### Minimum direct gaps of crystals that contain hafnium

The table below lists the minimum direct gaps of 8 crystals that contain hafnium, calculated with HSE06@PBE in GPAW. Prior to these calculations, the geometries were relaxed using another method, r2SCAN. The column with the mean atomic mass is derived from the formula, not from the calculated results.

\begin{tabular}{lrrr}
\hline
crystal & structure & minimum direct gap (eV) & mean atomic mass (u) \\
\hline
HfP2S6 & Fdd2 & 3.5 & 48 \\
KYHf2O6 & Amm2 & 6.3 & 58 \\
Y2Hf2O7 & C2/m & 6.1 & 59 \\
Hf3Ge3N8 & C2 & 3.0 & 62 \\
SrHfO3 & P4/mbm & 5.7 & 63 \\
ZrHf3O8 & P2/m & 5.7 & 63 \\
HfO2 & Pca2\_1 & 6.6 & 70 \\
ZrHfPb2O6 & R3m & 4.1 & 78 \\
\hline
\end{tabular}

In terms of minimum direct gap, HfO2 comes out on top with 6.6 eV, and Hf3Ge3N8 at the bottom with 3.0 eV. No clear relation between minimum direct gap and mean atomic mass is seen in this table.